**Results for crystals that contain cobalt: mean nearest-neighbour distance and density**

This table collects 10 crystals that contain cobalt. Their mean nearest-neighbour distance and density were calculated with the unnamed code at the r2SCAN level. Keep in mind that the mean atomic mass comes from the chemical formula, not from the calculations.

```
crystal                 mean atomic mass (u)  mean nearest-neighbour distance (Å)  density (g/cm³)
MnCo2Ni2Pt2Ru (P4/mmm)                 97.68                                2.539           12.703
CoPd8 (I4/mmm)                        101.14                                2.704           11.473
TaAlCoRh (P4mm)                        92.44                                2.541           11.364
Fe2Co3Ni2Pd (Pmmm)                     64.04                                2.472            9.207
Fe2CoSi (F-43m)                        49.68                                2.410            7.657
AlCo2Ge2 (P-3m1)                       58.02                                2.375            7.281
Ti4Al3CoCu8 (P4/mmm)                   52.48                                2.551            6.516
AlCo (P2_13)                           42.96                                2.356            6.066
SrCoGe2O6 (C2/c)                       38.78                                1.851            5.133
Cs3CoF6 (Fm-3m)                        57.17                                2.294            4.543
```

At the upper end of the mean nearest-neighbour distance range is CoPd8, with 2.704 Å. At the lower end is SrCoGe2O6, with 1.851 Å. Crystals with a higher density tend to have a larger mean nearest-neighbour distance as well, though not in every case. One exception is Fe2Co3Ni2Pd. Its density is higher than that of Ti4Al3CoCu8 (9.207 g/cm³ against 6.516 g/cm³), yet its mean nearest-neighbour distance is smaller (2.472 Å against 2.551 Å).